**Table of mean nearest-neighbour distance, electron affinity and minimum direct gap: films that contain fluorine**

For 12 films that contain fluorine, mean nearest-neighbour distance, electron affinity and minimum direct gap were calculated with PBEsol in Quantum ESPRESSO 7.5, and the table gives the results.

| crystal | crystal structure | film | mean nearest-neighbour distance (Å) | electron affinity (eV) | minimum direct gap (eV) |
|---|---|---|---|---|---|
| SrF2(111) | fluorite | 10.0 Å | 2.473 | 1.27 | 6.54 |
| NaMgF3(100) | Pnma | 11.0 Å | 2.012 | 2.18 | 5.93 |
| BaCa2F6(10-10) | P-3m1 | 10.5 Å | 2.289 | 1.19 | 5.89 |
| KF(001) | rock salt | 21.2 Å | 2.636 | 0.74 | 5.32 |
| SrBrF(100) | P4/nmm | 4.2 Å | 2.619 | 2.25 | 4.82 |
| CaPbF4(010) | P2_1/m | 5.6 Å | 2.275 | 1.74 | 4.70 |
| PbF2(111) | fluorite | 6.8 Å | 2.412 | 2.05 | 4.57 |
| CsF(110) | rock salt | 10.5 Å | 2.863 | 0.80 | 4.47 |
| CaZnF4(010) | Cmmm | 10.6 Å | 2.070 | 3.27 | 4.32 |
| NaZnF3(001) | Pnma | 8.1 Å | 2.044 | 3.57 | 3.72 |
| BaLiTeF(100) | P4/nmm | 8.9 Å | 2.607 | 1.90 | 2.03 |
| MgZnNF(11-20) | P-6m2 | 7.0 Å | 1.944 | 3.16 | 1.60 |

Where the electron affinity is larger, the mean nearest-neighbour distance is mostly smaller. An exception is SrBrF(100). Its electron affinity, 2.25 eV, is larger than that of BaCa2F6(10-10), 1.19 eV, but its mean nearest-neighbour distance, 2.619 Å, is larger than the 2.289 Å of BaCa2F6(10-10). Split by whether they contain zinc, the crystals give mean electron affinities of 3.33 eV for the 3 that do and 1.57 eV for the others.